For 10 crystals that contain tin I calculated the effective electron mass and minimum direct gap with PBEsol+U, using SIESTA, and the following table sets out the results. These values rest on structures that had already been relaxed, using r2SCAN rather than the present method. I have included the mean atomic mass, but it was not calculated in the same sense as the other columns. It comes from the formula alone.

```
crystal              electron mass (mₑ)  mean atomic mass (u)  minimum direct gap (eV)
ZnCdSn4O10 (Amm2)                 0.191                 50.79                      0.9
BaSn2PbO6 (Amm2)                  0.290                 67.79                      1.1
BaSn2PbO6 (P4/mmm)                0.201                 67.79                      1.5
MgZnSn4O10 (Amm2)                 0.239                 45.28                      1.6
GeSnO4 (F-43m)                    0.280                 42.56                      1.8
Ti2SnPb3O9 (P4/mmm)               0.767                 65.34                      2.1
HfTiSn2O6 (Amm2)                  0.361                 55.98                      2.1
Ba3HfSn2O9 (Cmmm)                 0.277                 64.79                      2.2
Ba3Ti2SnO9 (P4/mmm)               0.495                 51.36                      2.4
Hf2GeSnO8 (Cm)                    0.453                 56.36                      2.7
```

Broadly, I see effective electron mass and minimum direct gap rising and falling together here, in the sense that a larger effective electron mass tends to come with a larger minimum direct gap. Not every pair fits. For BaSn2PbO6 (Amm2) and MgZnSn4O10 the effective electron mass is 0.290 mₑ and 0.239 mₑ, the minimum direct gap 1.1 eV and 1.6 eV, so BaSn2PbO6 (Amm2) has the smaller minimum direct gap in spite of its larger effective electron mass.